### Computed maximum shift of a host atom and outward shift of the neighbours in point defects in crystals that contain strontium

All maximum shift of a host atom and outward shift of the neighbours values in the following table come from r2SCAN calculations in VASP 6.6.1. The table covers 15 point defects in crystals that contain strontium.

<table>
<tr><th>crystal</th><th>crystal structure</th><th>defect</th><th>max. shift of a host atom (Å)</th><th>mean outward shift of neighbours (Å)</th></tr>
<tr><td>Sr6BiSbN2</td><td>Fm-3m</td><td>Sr vacancy, cell of 29 atoms</td><td>0.27</td><td>0.267</td></tr>
<tr><td>SrH2</td><td>fluorite</td><td>H vacancy, cell of 23 atoms</td><td>0.18</td><td>0.123</td></tr>
<tr><td>SrTaO3</td><td>cubic perovskite</td><td>Ta vacancy, cell of 39 atoms</td><td>0.28</td><td>0.107</td></tr>
<tr><td>SrSe</td><td>rock salt</td><td>Sr vacancy, cell of 31 atoms</td><td>0.08</td><td>0.083</td></tr>
<tr><td>SrGa2H2</td><td>P-3m1</td><td>Sr vacancy, cell of 39 atoms</td><td>0.07</td><td>0.066</td></tr>
<tr><td>SrTe</td><td>rock salt</td><td>Sr vacancy, cell of 31 atoms</td><td>0.04</td><td>0.045</td></tr>
<tr><td>Sr2SnS4</td><td>Ama2</td><td>Sr vacancy (7-fold site), cell of 27 atoms</td><td>1.56</td><td>0.022</td></tr>
<tr><td>SrB6</td><td>Pm-3m</td><td>Sr vacancy, cell of 55 atoms</td><td>0.01</td><td>-0.012</td></tr>
<tr><td>Sr2Al7In</td><td>C222</td><td>Sr vacancy, cell of 29 atoms</td><td>0.14</td><td>-0.025</td></tr>
<tr><td>SrAg2Ge2</td><td>I4/mmm</td><td>Ag vacancy, cell of 24 atoms</td><td>0.07</td><td>-0.028</td></tr>
<tr><td>BaSrZrGeO6</td><td>F-43m</td><td>Sr-on-Ba antisite, cell of 40 atoms</td><td>0.03</td><td>-0.031</td></tr>
<tr><td>Sr3CaSi8</td><td>R32</td><td>Si vacancy (site 1 of 2), cell of 23 atoms</td><td>0.56</td><td>-0.040</td></tr>
<tr><td>Sr4Se3S</td><td>Pm-3m</td><td>S-on-Se antisite, cell of 32 atoms</td><td>0.05</td><td>-0.045</td></tr>
<tr><td>Sr3P4</td><td>Fdd2</td><td>P vacancy (7-fold site), cell of 27 atoms</td><td>0.23</td><td>-0.084</td></tr>
<tr><td>Sr2Au2AsP</td><td>P-6m2</td><td>P-on-As antisite, cell of 24 atoms</td><td>0.10</td><td>-0.100</td></tr>
</table>

Maximum shift of a host atom does not follow outward shift of the neighbours here in any way I can make out. No crystal in the table has a maximum shift of a host atom above that of the Sr vacancy in Sr2SnS4 (1.56 Å) or below that of the Sr vacancy in SrB6 (0.01 Å).